## Values of density, volume per atom and formation energy for crystals of space group I-4m2

This table gives calculated density, volume per atom and formation energy for 12 crystals of space group I-4m2. The calculations used PET-MAD-S 1.6 and were run in UPET. The chemical formula fixes the mean atomic mass, so this quantity requires no calculation.

```
crystal      density (g/cm³)  volume per atom (Å³)  mean atomic mass (u)  formation energy (eV/atom)
TiSi4C5                 3.36                 10.88                 22.03                      -0.284
TiBN2Cl                 3.35                 12.12                 24.43                      -1.035
Zn4CdS5                 4.30                 20.63                 53.42                      -0.976
Si9Sn                   2.88                 21.45                 37.15                       0.060
SiGe2                   4.38                 21.88                 57.78                       0.006
Zn2CdSeS2               4.76                 22.45                 64.38                      -0.896
MgCd2S3                 3.91                 24.42                 57.55                      -1.111
In2CdSe4                6.19                 25.20                 93.99                      -0.561
MgHg4S5                 6.45                 25.41                 98.70                      -0.513
GaSb2AsP2               4.73                 26.31                 75.02                       0.205
SnBi2Se4                6.90                 29.30                121.79                      -0.336
MgPb4Te3Se2             5.82                 39.77                139.38                      -0.507
```

There is a general tendency for the density to be higher when the mean atomic mass is higher. The tendency does not hold for Si9Sn and TiSi4C5: Si9Sn has the higher mean atomic mass of the two, 37.15 u against 22.03 u, but its density, 2.88 g/cm³, is lower than that of TiSi4C5, 3.36 g/cm³. Despite heavier atoms, Si9Sn is less dense than TiSi4C5. Its volume per atom of 21.45 Å³, compared with 10.88 Å³ for TiSi4C5, accounts for this, since density is mean atomic mass over volume per atom. At 6.90 g/cm³, SnBi2Se4 has the highest density in the table, and Si9Sn, at 2.88 g/cm³, has the lowest. Averaged over the 4 crystals that contain selenium, the density is 5.92 g/cm³. The remaining crystals give a mean of 4.17 g/cm³.